The following table gives the formation energy and volume per atom of 10 crystals of space group P-4m2. The values are results of PET-OMAD-S calculations carried out in UPET. The mean atomic mass is not a calculated result. It follows directly from the chemical formula.

| crystal | mean atomic mass (u) | formation energy (eV/atom) | volume per atom (Å³) |
|---|---|---|---|
| ZnGeAs2 | 71.96 | −0.11 | 22.45 |
| Ga3InSb4 | 101.38 | −0.10 | 29.98 |
| Ga3InAs4 | 77.96 | −0.27 | 24.05 |
| LuZnAlC2 | 58.27 | 0.11 | 13.83 |
| Ti2ZnCuSi4 | 42.12 | −0.50 | 13.55 |
| Cd2SeS | 83.96 | −0.59 | 26.38 |
| NaAgHgTe2 | 117.33 | −0.26 | 29.68 |
| Cs2Sr2Br3Cl3 | 78.71 | −2.21 | 38.20 |
| ZnPbTe2 | 131.94 | −0.18 | 36.09 |
| MoSiC2 | 37.01 | 0.25 | 11.50 |

The mean atomic mass and the volume per atom broadly go together: crystals whose mean atomic mass is higher mostly have a larger volume per atom. NaAgHgTe2 and Cs2Sr2Br3Cl3 do not fit the pattern. With 117.33 u, NaAgHgTe2 has a higher mean atomic mass than Cs2Sr2Br3Cl3 with 78.71 u, yet the volume per atom of NaAgHgTe2 (29.68 Å³) is smaller than that of Cs2Sr2Br3Cl3 (38.20 Å³). Similar values of mean atomic mass need not imply similar values of volume per atom: Ga3InAs4 and Cs2Sr2Br3Cl3 have 77.96 u and 78.71 u, but 24.05 Å³ and 38.20 Å³.